# Calculated volume per atom and minimum optical phonon frequency for crystals of space group P-3m1

Below you'll find the volume per atom and minimum optical phonon frequency of 9 crystals of space group P-3m1. Everything was calculated in the unnamed plane-wave code at the rVV10 level.

| crystal | volume per atom (Å³) | min. optical phonon at Γ (cm⁻¹) |
|---|---|---|
| Mg2Al2Se5 | 23.98 | 36.1 |
| Ga2CuS4 | 20.43 | 34.0 |
| ReSnSe2S2 | 22.48 | 30.5 |
| PtSnSe4 | 24.24 | 27.6 |
| ZrSnTe4 | 32.67 | 18.7 |
| PtSn3Se8 | 25.54 | 16.2 |
| Ga2Sn2Te5 | 30.89 | -29.0 |
| Ba2Bi2Te5 | 40.20 | -41.7 |
| V2Ge2Te5 | 27.19 | -44.0 |

The highest minimum optical phonon frequency in the table belongs to Mg2Al2Se5, at 36.1 cm⁻¹, and the lowest to V2Ge2Te5, at -44.0 cm⁻¹. Crystals with a larger volume per atom mostly have a lower minimum optical phonon frequency. One exception is ZrSnTe4 against V2Ge2Te5: ZrSnTe4 has the larger volume per atom (32.67 Å³ versus 27.19 Å³), but its minimum optical phonon frequency is higher, 18.7 cm⁻¹ versus -44.0 cm⁻¹. Averaged over the 4 crystals that contain tellurium, minimum optical phonon frequency comes to -24.0 cm⁻¹. For all the others it's 28.9 cm⁻¹. The convention in the table is simple: imaginary frequencies are shown as negative values. One of those is enough to say the structure isn't stable in this arrangement.